Yttrium-doped crystals: distance to the site's neighbours and substitution energy

Using r2SCAN in VASP 6.6.1, distance to the site's neighbours and substitution energy were calculated for 6 yttrium-doped crystals, and the table gives the results.

| crystal | crystal structure | defect | mean distance to neighbours (Å) | substitution energy (eV) |
|---|---|---|---|---|
| SrF2 | fluorite | Y-doped, cell of 24 atoms | 2.31 | 2.07 |
| LaPd2Sb2 | P4/nmm | Y-doped, cell of 30 atoms | 3.56 | 0.99 |
| LaAu | Cmcm | Y-doped, cell of 24 atoms | 3.12 | -0.02 |
| ScP | rock salt | Y-doped, cell of 32 atoms | 2.74 | -0.13 |
| KCuH3 | I4/mcm | Y-doped, cell of 40 atoms | 2.42 | -2.32 |
| InCuSe2 | I-42d | Y-doped, cell of 32 atoms | 2.73 | -2.54 |

The distance to the site's neighbours is largest for Y-doped LaPd2Sb2 (3.56 Å) and smallest for Y-doped SrF2 (2.31 Å). The substitution energy does not follow the distance to the site's neighbours in any clear way across these crystals. Y-doped ScP and Y-doped InCuSe2 have nearly the same distance to the site's neighbours, 2.74 Å and 2.73 Å, yet clearly different values of substitution energy: -0.13 eV and -2.54 eV.

All defects here are neutral. Their energies refer to atoms exchanged with the pure elements.